We calculated the volume per atom, density of states near the Fermi level and density for 6 crystals of two elements, using r2SCAN+D4 in the unnamed code, and collected the results in the table that follows. The mean atomic mass is just the formula worked out, not something the calculations produce.

```
crystal               volume per atom (Å³)  mean atomic mass (u)  DOS within 0.2 eV of the Fermi level (states/eV per atom)  density (g/cm³)
LaH2 (fluorite)                       14.9                    47                                                        0.3            5.229
KP3 (I4/mcm)                          46.3                    33                                                        2.6            1.184
KN3 (I4/mcm)                          27.7                    20                                                        1.8            1.217
Al3Cu2 (P-3m1)                        14.4                    42                                                        0.2            4.808
CuS (P4_2/mmc)                        17.6                    48                                                        0.4            4.513
In2Au (antifluorite)                  23.3                   142                                                        0.3           10.126
```

- There is a tendency here: where the density of states near the Fermi level is higher, the volume per atom is usually larger too.
- An exception is CuS: its density of states near the Fermi level is higher than that of In2Au (0.4 states/eV per atom against 0.3 states/eV per atom), yet its volume per atom is smaller (17.6 Å³ against 23.3 Å³).
- KP3 comes out with the highest density of states near the Fermi level in the table, 2.6 states/eV per atom, while Al3Cu2 has the lowest, 0.2 states/eV per atom.